# Band gaps of crystals that contain scandium: calculated values

For 11 crystals that contain scandium, the band gaps were computed with HSE03 in the unnamed plane-wave code, and the results appear in the table. Before these calculations, the crystal structures had been relaxed with PBE. No calculation was needed for the mean atomic mass, which followed from each formula.

| crystal | mean atomic mass (u) | band gap (eV) |
|---|---|---|
| ScGaInSb3 (I4mm) | 99 | 0.000 |
| ScN (rock salt) | 29 | 0.754 |
| ScGaInN3 (I4mm) | 45 | 0.988 |
| Sc3Al2N5 (I4/mmm) | 26 | 1.195 |
| Y2ScAlN4 (I4/mmm) | 38 | 1.322 |
| Sc4AlGaN6 (C2) | 30 | 1.687 |
| Y2ScAlN4 (P-42m) | 38 | 1.740 |
| YSc2In3N6 (Cm) | 51 | 2.284 |
| ScAlB2N4 (P-42m) | 19 | 3.172 |
| ScGa3O6 (Cm) | 35 | 3.959 |
| ScTaO4 (C2/c) | 48 | 5.126 |

The band gaps did not follow the mean atomic masses in any evident way. The largest band gap belonged to ScTaO4 (5.126 eV), the smallest to ScGaInSb3 (0.000 eV).